Calculated electron affinity and band gap for films with (001) faces

The table lists electron affinity and band gap for 9 films with (001) faces. All values were calculated with LDA in PySCF 2.15.1. The crystal structures were relaxed beforehand with PBEsol.

```
crystal       crystal structure                     film  electron affinity (eV)  band gap (eV)
LiCl(001)             rock salt                    7.7 Å                   1.630           5.79
KCl(001)                      –   12 Å, K at the surface                   1.593           4.86
CsCl(001)             rock salt                   13.8 Å                   1.446           4.48
KTlCl2(001)                   –  12 Å, Tl at the surface                   2.667           2.91
PbTe(001)             rock salt                    9.7 Å                   4.074           0.76
PbSe(001)             rock salt                   18.3 Å                   4.049           0.67
RuP4(001)                   P-1                   18.6 Å                   4.954           0.37
EuPb2S3(001)                  –   9 Å, Pb at the surface                   3.668           0.31
SnSe(001)             rock salt                    8.9 Å                   4.173           0.17
```

Of all entries, RuP4(001) shows the largest electron affinity (4.954 eV) and CsCl(001) the smallest (1.446 eV). Mostly, the electron affinity is smaller in crystals whose band gap is larger. LiCl(001) and CsCl(001) go against this. LiCl(001) has the larger band gap (5.79 eV against 4.48 eV), yet its electron affinity is larger: 1.630 eV against 1.446 eV. Likewise, PbTe(001) does not follow the rule when set against EuPb2S3(001). Its band gap is larger (0.76 eV against 0.31 eV), but its electron affinity is larger (4.074 eV against 3.668 eV). Of the crystals listed, 4 contain chlorine. For them the electron affinity averages 1.834 eV. The remaining crystals average 4.184 eV.